## Calculated elastic constant C12, shear modulus and volume per atom of crystals of space group P-3m1

Using the unnamed code with PBE, the elastic constant C12, shear modulus and volume per atom were calculated for 11 crystals of space group P-3m1, and the table below gives the values.

| crystal | C12 (GPa) | shear modulus (GPa) | volume per atom (Å³) |
|---|---|---|---|
| NiCu3Pt2 | 130.2 | 74.0 | 13.3 |
| YScAl2O6 | 122.0 | 90.8 | 11.3 |
| HfMoCN | 109.6 | 139.7 | 11.5 |
| AuRhSn2 | 93.4 | 33.1 | 21.3 |
| CuPtSn2 | 83.6 | 32.5 | 20.2 |
| AuPtSn2 | 79.9 | 25.4 | 22.2 |
| AgPtSn2 | 73.3 | 22.8 | 22.5 |
| Mn3CdTe4 | 40.7 | 14.0 | 24.7 |
| Mg2PbSe2S | 38.4 | 32.2 | 22.8 |
| SnPb2Se3 | 23.6 | 28.0 | 29.3 |
| Pb3Te2S | 22.7 | 24.9 | 32.4 |

Among these crystals, the highest elastic constant C12 belongs to NiCu3Pt2 (130.2 GPa) and the lowest elastic constant C12 to Pb3Te2S (22.7 GPa). On the whole, a larger volume per atom goes with a lower elastic constant C12 in this table. An exception to the tendency is found in NiCu3Pt2 and YScAl2O6, where the volume per atom is larger for NiCu3Pt2 (13.3 Å³ versus 11.3 Å³) while the elastic constant C12 of NiCu3Pt2 is higher (130.2 GPa versus 122.0 GPa). Averaged over the 3 crystals that contain lead, the elastic constant C12 is 28.2 GPa. For the remaining crystals the mean is 91.6 GPa. No single direction holds for the elastic constant C12 along CuPtSn2 83.6 GPa, AgPtSn2 73.3 GPa, AuPtSn2 79.9 GPa, although only one element changes down its group.